**Elemental crystals and their calculated maximum zone-centre phonon frequency without LO shift, band gap and volume per atom**

We calculated the maximum zone-centre phonon frequency without LO shift, band gap and volume per atom of 8 elemental crystals using rSCAN as implemented in VASP 6.6.1, and the results are collected in the following table.

| crystal | structure | max. phonon at Γ, no LO shift (cm⁻¹) | band gap (eV) | volume per atom (Å³) |
|---|---|---|---|---|
| S | P3_121 | 491 | 2.4 | 27.15 |
| Si | diamond | 518 | 0.8 | 20.07 |
| Te | P3_121 | 141 | 0.5 | 36.21 |
| Ge | diamond | 297 | 0.3 | 23.00 |
| Cd | hcp | 98 | 0.0 | 21.66 |
| Sn | diamond | 189 | 0.0 | 35.48 |
| Mg | hcp | 254 | 0.0 | 22.46 |
| Pb | hcp | 56 | 0.0 | 30.89 |

A higher maximum zone-centre phonon frequency without LO shift is mostly found in crystals whose band gap is also larger. Not all pairs follow the trend. For Te, the band gap is larger than for Mg (0.5 eV against 0.0 eV), while the maximum zone-centre phonon frequency without LO shift of Te (141 cm⁻¹) is lower than that of Mg (254 cm⁻¹).